Minimum direct gap and electron affinity of films that contain oxygen

The following table covers 16 films that contain oxygen. Their minimum direct gap and electron affinity are not measured values but results of PBE calculations that I carried out with GPAW.

| crystal | crystal structure | film | minimum direct gap (eV) | electron affinity (eV) |
|---|---|---|---|---|
| CeO2(001) | I4_1/amd | 5.9 Å | 1.316 | 3.52 |
| HfO2(100) | P4_2/mnm | 7.3 Å | 3.871 | 3.80 |
| SiGeO4(010) | Cc | 4.4 Å | 4.238 | 4.16 |
| HfGeO4(010) | Cmmm | 10.0 Å | 0.781 | 6.24 |
| ZnP2O6(001) | C2/c | 9.5 Å | 2.448 | 4.83 |
| In2Si2O7(110) | C2/m | 15.7 Å | 2.311 | 5.09 |
| Cu2O(111) | Pn-3m | 7.4 Å | 0.537 | 4.33 |
| Mg3ZnO4(110) | P4/mmm | 8.5 Å | 2.724 | 2.53 |
| Ge2N2O(110) | – | 9 Å, N at the surface | 1.874 | 5.12 |
| MgCdO2(110) | P4/mmm | 9.2 Å | 1.909 | 3.83 |
| NaAgO(110) | half-Heusler | 6.0 Å | 0.466 | 3.50 |
| CaWO4(001) | I4_1/a | 8.6 Å | 3.931 | 3.68 |
| SiO2(0001) | P3_221 | 18.4 Å | 3.741 | 4.71 |
| HfSiO4(110) | F-43m | 5.8 Å | 0.818 | 4.56 |
| MgZn3O4(11-20) | P3m1 | 6.6 Å | 1.785 | 4.15 |
| CdSnO3(100) | C2/m | 17.4 Å | 0.775 | 6.08 |

At 6.24 eV, the electron affinity of HfGeO4(010) is the largest in the set. The smallest electron affinity belongs to Mg3ZnO4(110), with 2.53 eV. No clear trend links the minimum direct gaps in the table to the electron affinities. Of the crystals in the table, 3 contain magnesium. Their mean electron affinity is 3.50 eV, compared with 4.59 eV for the remaining ones.